### Calculated mean nearest-neighbour distance and bulk modulus of crystals of two elements

Here we compare 12 crystals of two elements in terms of their mean nearest-neighbour distance and bulk modulus. The values were computed with PBEsol, using Quantum ESPRESSO.

| crystal | mean nearest-neighbour distance (Å) | bulk modulus (GPa) |
|---|---|---|
| VB2 (P6/mmm) | 1.91 | 299.5 |
| BaB6 (Pm-3m) | 1.93 | 152.2 |
| PtSi (wurtzite) | 2.32 | 106.2 |
| TiMo3 (Pm-3n) | 2.57 | 231.3 |
| CrW (CsCl type) | 2.59 | 304.9 |
| Fe3Pt (Cu3Au type) | 2.60 | 196.2 |
| Al3Rh (P-6m2) | 2.61 | 111.4 |
| CaZn5 (P6/mmm) | 2.65 | 75.5 |
| ScPd (CsCl type) | 2.83 | 126.1 |
| BaAl4 (Fmmm) | 2.83 | 55.6 |
| LaSc3 (Cu3Au type) | 3.34 | 45.6 |
| CsAu (CsCl type) | 3.60 | 15.5 |

In this set, no crystal exceeds CsAu in mean nearest-neighbour distance (3.60 Å), and none falls below VB2 (1.91 Å). On the whole, the mean nearest-neighbour distance is smaller in crystals whose bulk modulus is higher, although not in every case.

Compare CrW with BaB6. Although CrW has the higher bulk modulus (304.9 GPa versus 152.2 GPa), its mean nearest-neighbour distance of 2.59 Å is larger than that of BaB6, which is 1.93 Å. Although VB2 and CrW share nearly the same bulk modulus (299.5 GPa versus 304.9 GPa), they differ clearly in mean nearest-neighbour distance, at 1.91 Å and 2.59 Å.